## Calculated values of change in volume per atom and maximum gap near the Fermi level for point defects in crystals that contain sulfur

Calculations with r2SCAN, performed in VASP 6.6.1, yield the change in volume per atom and maximum gap near the Fermi level of the 16 point defects in crystals that contain sulfur listed below.

| crystal | crystal structure | defect | change in volume (%) | max. gap near the Fermi level (eV) |
|---|---|---|---|---|
| CuAgS | Pnma | Se-doped, cell of 24 atoms | 0.943 | 0.650 |
| Sr2SeS | P4/mmm | Sb-doped, cell of 32 atoms | 1.756 | 1.897 |
| Al2CdS4 | I-4 | Ge-doped, cell of 35 atoms | 1.103 | 1.968 |
| KCSN | Pbcm | 12.5% Ca | -3.496 | 3.957 |
| BaYCuS3 | Cmcm | Pb-doped, cell of 36 atoms | 3.291 | 1.345 |
| Hf2SN2 | P-3m1 | V-doped, cell of 30 atoms | -1.207 | 0.397 |
| Zn2GaCuS4 | I-42m | 12.5% Br | 5.401 | 1.080 |
| MgIn4CdS8 | F-43m | 12.5% Zn | -1.549 | 1.953 |
| Tl2SnAs2S6 | P-3 | Pb-doped, cell of 33 atoms | 1.121 | 1.261 |
| PtS | P4_2/mmc | Sb-doped, cell of 32 atoms | 2.471 | 0.323 |
| Ag2HgSiSe2S2 | C2 | Br-doped, cell of 32 atoms | 3.470 | 0.379 |
| AlAgS2 | I-42d | Ga-doped, cell of 32 atoms | 0.189 | 2.365 |
| Zn4Se3S | Cm | 8.33% As | -0.152 | 1.833 |
| GaCd2CuS4 | I-42m | Ag-doped, cell of 40 atoms | 1.437 | 0.993 |
| TlBiS2 | R-3m | 25% P, +1.5% biaxial strain in the (0001) plane | -4.394 | 0.255 |
| RhSbS | P2_13 | 12.5% Cl | 1.370 | 0.873 |

The maximum gap near the Fermi level gives no reliable indication of the change in volume per atom in this set.